### Films that contain zinc: ionisation energy and electron affinity

This page collects calculated ionisation energy and electron affinity for 12 films that contain zinc. The calculations used PBE+D3(BJ) as implemented in VASP. All calculations start from structures relaxed with PBE.

```
crystal             crystal structure                     film  ionisation energy (eV)  electron affinity (eV)
MgZn2O3(11-20)                   P3m1                    8.2 Å                   5.618                    3.97
ZnHgBiBr(11-20)                  P3m1                    4.7 Å                   5.063                    3.76
CaZn2Sb2(10-11)                     –  14 Å, Zn at the surface                   3.943                    3.62
CdZnS2(11-20)                     R3m                    6.0 Å                   5.959                    3.94
ZnHgSeS(11-20)                   P3m1                    4.1 Å                   5.981                    3.94
Zn3TeSeS(010)                      Cm                    8.2 Å                   5.644                    3.67
ZnSnO3(100)                      C2/m                   19.0 Å                   6.067                    5.53
MgZn3O4(010)                     Amm2                   11.9 Å                   5.895                    5.81
ZnCd3O4(010)                     C2/m                    4.9 Å                   4.929                    4.86
Ca2Zn3SnSb4(10-11)                  –  14 Å, Sn at the surface                   3.674                    3.32
ZnIn2Se4(101)                   I-42m                   10.5 Å                   5.738                    4.71
SrZnPF(100)                         –   8 Å, Zn at the surface                   3.868                    2.56
```

At the two ends of the electron affinity range are MgZn3O4(010), with 5.81 eV, and SrZnPF(100), with 2.56 eV. There is a general tendency for the electron affinity to be larger in crystals where the ionisation energy is higher. CdZnS2(11-20) goes against this tendency. Its ionisation energy is higher than that of ZnCd3O4(010) (5.959 eV against 4.929 eV), yet its electron affinity is smaller (3.94 eV against 4.86 eV). The same happens for ZnHgSeS(11-20) compared with ZnIn2Se4(101). With 5.981 eV against 5.738 eV, ZnHgSeS(11-20) has the higher ionisation energy of the two, while its electron affinity (3.94 eV) is smaller than that of ZnIn2Se4(101) (4.71 eV).